For 9 single layers we now have band gap and effective electron mass, calculated at the optB86b-vdW level in VASP. They are all in the table. Before these calculations, all structures had been relaxed with PBE+D3(BJ).

| crystal | band gap (eV) | electron mass (mₑ) |
|---|---|---|
| ZrS2 | 1.08 | 0.48 |
| HfS2 | 1.20 | 0.42 |
| Ga2TeSe | 1.20 | 0.15 |
| SnS2 | 1.52 | 0.39 |
| Mo2Se3S | 1.57 | 0.64 |
| MoSeS | 1.68 | 0.52 |
| MoS2 | 1.79 | 0.48 |
| MgH2O2 | 2.96 | 0.77 |
| LaIO | 3.40 | 0.68 |

There is a general tendency for a larger effective electron mass to come with a larger band gap. Compare ZrS2 with SnS2: effective electron mass is 0.48 mₑ and 0.39 mₑ, band gap is 1.08 eV and 1.52 eV. So ZrS2 has the larger effective electron mass but the smaller band gap. The band gap runs from 1.08 eV for ZrS2 up to 3.40 eV for LaIO.